Computed elastic constant C12, elastic constant C33, effective electron mass and volume per atom for crystals that contain magnesium

The table lists the elastic constant C12, elastic constant C33, effective electron mass and volume per atom of 13 crystals that contain magnesium, calculated with PBEsol in GPAW 26.7.0.

```
crystal,C12 (GPa),C33 (GPa),electron mass (mₑ),volume per atom (Å³)
MgGeN2 (R-3m),113.6,437.6,0.39,9.5
MgF2 (rutile),90.1,197.6,0.52,11.0
MgGeAs2 (I-42d),44.4,67.9,0.07,24.7
Mg4As2Te (P-6m2),43.1,65.0,0.12,29.4
MgZnCdSe3 (P3m1),41.2,91.2,0.10,25.4
MgZnSe2 (R3m),40.3,96.3,0.13,24.2
Mg4TeSe3 (P3m1),37.5,63.0,0.19,27.8
MgCdHgTe3 (P3m1),32.0,63.2,0.04,33.9
MgZnCd2Te4 (P3m1),31.4,73.6,0.09,32.2
Ca2MgTe3 (P-3m1),25.4,73.2,0.37,29.3
K2Mg2SbP (P4mm),8.1,41.7,0.20,27.7
Cs2Mg2SbP (P4mm),6.8,26.1,0.35,31.5
CsMgSb (P4/nmm),6.5,27.0,0.29,35.2
```

MgGeN2 had the highest elastic constant C12, at 113.6 GPa, and CsMgSb the lowest, at 6.5 GPa. A higher elastic constant C12 tended to go with a higher elastic constant C33. MgGeAs2 and MgZnSe2 went against this tendency. MgGeAs2 had the higher elastic constant C12 (44.4 GPa against 40.3 GPa), yet its elastic constant C33 (67.9 GPa) was lower than that of MgZnSe2 (96.3 GPa). The mean elastic constant C12 was 7.1 GPa for the 3 crystals that contain antimony and 49.9 GPa for all other entries.